# Table of crystals of the CsCl type with maximum zone-centre phonon frequency without LO shift and Grüneisen parameter

Each row of the table is one of 8 crystals of the CsCl type. The columns give the maximum zone-centre phonon frequency without LO shift and Grüneisen parameter. These are results of PBEsol calculations in VASP.

| crystal | max. phonon at Γ, no LO shift (cm⁻¹) | Grüneisen parameter at 300 K |
|---|---|---|
| TiBe | 490.0 | 1.11 |
| LiMg | 325.6 | 1.24 |
| TiTc | 274.3 | 1.67 |
| NbV | 245.6 | 1.65 |
| LuRu | 156.4 | 1.69 |
| YCu | 147.2 | 1.46 |
| YRh | 146.2 | 1.65 |
| RbCl | 102.0 | 2.22 |

As a rule, a larger Grüneisen parameter goes with a lower maximum zone-centre phonon frequency without LO shift in this table. Not every pair follows the trend. For TiTc, the Grüneisen parameter is 1.67 and the maximum zone-centre phonon frequency without LO shift is 274.3 cm⁻¹. For YCu, they are 1.46 and 147.2 cm⁻¹. So TiTc has the larger Grüneisen parameter but the higher maximum zone-centre phonon frequency without LO shift. TiBe has the highest maximum zone-centre phonon frequency without LO shift, with 490.0 cm⁻¹. RbCl has the lowest, with 102.0 cm⁻¹.